## Calculated values of density of states near the Fermi level and lattice parameter a for crystals of space group I4mm that contain copper

We calculated the density of states near the Fermi level and lattice parameter a of 10 crystals of space group I4mm that contain copper with PBE, using CP2K 2026.2, and collect the results in the table below. The mean atomic mass listed in the table is not a calculated quantity but follows directly from the chemical formula.

```
crystal,DOS within 0.2 eV of the Fermi level (states/eV per atom),mean atomic mass (u),a (Å)
Al3CoCu,0.4,40.7,2.852
AlNiCu,0.5,49.7,2.939
CuAgAu,0.3,122.8,2.889
ZrTiCu,0.6,67.5,3.099
AlCuAg,0.2,66.1,3.163
Al3NiCu,0.4,40.6,2.819
ZrTaCu,0.9,111.9,2.925
NiCuRu,1.3,74.4,2.599
ZrHfCu,0.5,111.1,3.204
Al3CuPt,0.3,67.9,2.838
```

Within this set, the mean atomic mass and the lattice parameter a show no clear relation to each other. The 3 crystals that contain nickel have a mean lattice parameter a of 2.786 Å, compared with 2.996 Å for the remaining crystals. The largest lattice parameter a in the table belongs to ZrHfCu (3.204 Å) and the smallest lattice parameter a to NiCuRu (2.599 Å).